Formation energy and minimum optical phonon frequency of crystals of three elements

For 13 crystals of three elements, formation energy and minimum optical phonon frequency were computed at the PET-OMAD-S level with UPET, as listed below.

| crystal | formation energy (eV/atom) | min. optical phonon at Γ (cm⁻¹) |
|---|---|---|
| Si5Ge2Sn3 (R3m) | 0.12 | 13 |
| Y3Mg2Zn (P-3m1) | -0.16 | 69 |
| WMo5N6 (C2/m) | -0.59 | 126 |
| Mg2PI (R-3m) | -0.83 | 29 |
| Si2GeSn (P-4m2) | 0.10 | 77 |
| Sn4Se3S5 (Cm) | -0.40 | 54 |
| TiPtSi (half-Heusler) | -0.98 | 254 |
| CuAgN (P-6m2) | 0.57 | 91 |
| Pt2IrTe6 (C2/m) | -0.34 | 49 |
| K3Sb2Cl9 (P321) | -1.39 | -48 |
| GaMoSi (P3_212) | -0.39 | 113 |
| Si2CN4 (P2_1/m) | -0.58 | 125 |
| BaAlGa (P-6m2) | -0.33 | 82 |

Formation energy and minimum optical phonon frequency look unrelated across these entries. Of all entries, CuAgN reaches the highest formation energy (0.57 eV/atom), while K3Sb2Cl9 has the lowest (-1.39 eV/atom). The 3 crystals that contain tin have a mean formation energy of -0.06 eV/atom, the others one of -0.50 eV/atom.

Where the phonon table shows a negative frequency, read it as imaginary. The structure in that form is not stable.